Change in volume per atom and distance to the site's neighbours of point defects in crystals that contain zinc: calculated values

We calculated the change in volume per atom and distance to the site's neighbours of 9 point defects in crystals that contain zinc with PET-OMat-S+D3(BJ), using UPET 0.3.1, and collected the results in the table below.

| crystal | crystal structure | defect | change in volume (%) | mean distance to neighbours (Å) |
|---|---|---|---|---|
| ZnTe | wurtzite | 5.56% Ga, +1% biaxial strain in the (0001) plane | 0.1 | 2.70 |
| ZnSe2 | Pa-3 | As-doped, cell of 24 atoms | −0.2 | 2.50 |
| Zn4SeS3 | Pm | 6.25% In | 1.6 | 2.50 |
| Zn5Te2Se2S | Imm2 | 20% Ga | 3.1 | 2.48 |
| ZnHgSeS | P3m1 | P-doped, cell of 36 atoms | −0.5 | 2.30 |
| ZnSnO3 | R32 | Bi-doped, cell of 40 atoms | 1.7 | 2.26 |
| ZnCN2 | I-42d | Cd-doped, cell of 48 atoms | 2.1 | 2.22 |
| Mg2ZnO3 | P-6m2 | Cu-doped, cell of 36 atoms | −0.3 | 2.05 |
| ZnSi2SnO7 | C2 | Ge-doped, cell of 33 atoms | 1.4 | 1.77 |

The extremes of the distance to the site's neighbours were 2.70 Å for ZnTe with 5.56% Ga and 1.77 Å for Ge-doped ZnSi2SnO7. No clear relation between the change in volume per atom and the distance to the site's neighbours was found in this table. For the 3 crystals that contain oxygen, the mean distance to the site's neighbours came to 2.03 Å. For the remaining crystals it came to 2.45 Å.